**Lattice parameter c, lattice parameter b, transverse speed of sound and band gap of crystals of space group Pmc2_1**

Here we turn to 8 crystals of space group Pmc2_1, whose lattice parameter c, lattice parameter b, transverse speed of sound and band gap were calculated with PBE. All calculations were made in VASP 6.6.1, and the table below sets out the results.

```
crystal     c (Å)   b (Å)  transverse speed of sound (km/s)  band gap (eV)
ZnCdSe2     6.910  7.3322                              1.92            0.7
MgZnSe2     6.775  7.2058                              2.20            1.8
CdZnS2      6.579  6.9970                              2.30            1.4
In2PN       6.345  6.7433                              2.59            0.0
SrMgC2O6    6.902  6.6489                              2.71            4.3
NiIrSi2     5.432  5.9783                              2.87            0.0
Ti2NiPtSi2  6.277  7.2288                              3.57            0.0
Al2PN       5.651  6.0770                              4.91            0.6
```

A higher transverse speed of sound mostly goes together with a smaller lattice parameter c in this table, although some crystals depart from this. Exceptions exist, and SrMgC2O6 and CdZnS2 provide one. Although SrMgC2O6 has the higher transverse speed of sound of the two, 2.71 km/s against 2.30 km/s, its lattice parameter c of 6.902 Å is larger than that of CdZnS2, 6.579 Å. If we separate the 3 crystals that contain zinc from the rest, the mean transverse speed of sound is 2.14 km/s in the first group and 3.33 km/s in the second.